Band gaps of crystals that contain sulfur: calculated values

The table lists the band gaps of 14 crystals that contain sulfur, calculated with HSE06@PBE in GPAW. The geometries used here come from an earlier relaxation with r2SCAN+D3(BJ). The mean atomic mass is given for reference. It comes from the formula, not from the calculations.

```
crystal      structure  mean atomic mass (u)  band gap (eV)
Bi2TeS2         I4_1md                 121.9            1.7
Sb6Te4Se4S          Cm                 105.9            0.4
Hf2TeSeS2          P-1                 104.6            0.9
Bi2S3             C2/m                 102.8            1.4
In4Se3S           C2/m                  91.0            1.2
In2SeS              Pm                  85.2            1.3
Sn3Se4S2            R3                  81.8            1.6
Ga6Te2Se3S          Cm                  78.5            1.5
Ga5In3Se6S2       P3m1                  76.9            1.5
Hf2SnS6           C2/m                  74.2            1.6
ZrSn2S6          P-3m1                  57.9            2.0
Al8Se7S             Pm                  50.0            1.9
SCl               Aea2                  33.8            3.7
SiS2              Ibam                  30.7            3.8
```

The band gap is largest for SiS2, at 3.8 eV, and smallest for Sb6Te4Se4S, at 0.4 eV. Sorting by mean atomic mass shows a tendency: a higher mean atomic mass is usually paired with a smaller band gap.

One exception is Bi2TeS2 against In2SeS: Bi2TeS2 has the higher mean atomic mass (121.9 u against 85.2 u), yet its band gap is larger (1.7 eV against 1.3 eV). Averaged over the 8 crystals that contain selenium, the band gap is 1.3 eV. Over the remaining crystals it is 2.4 eV.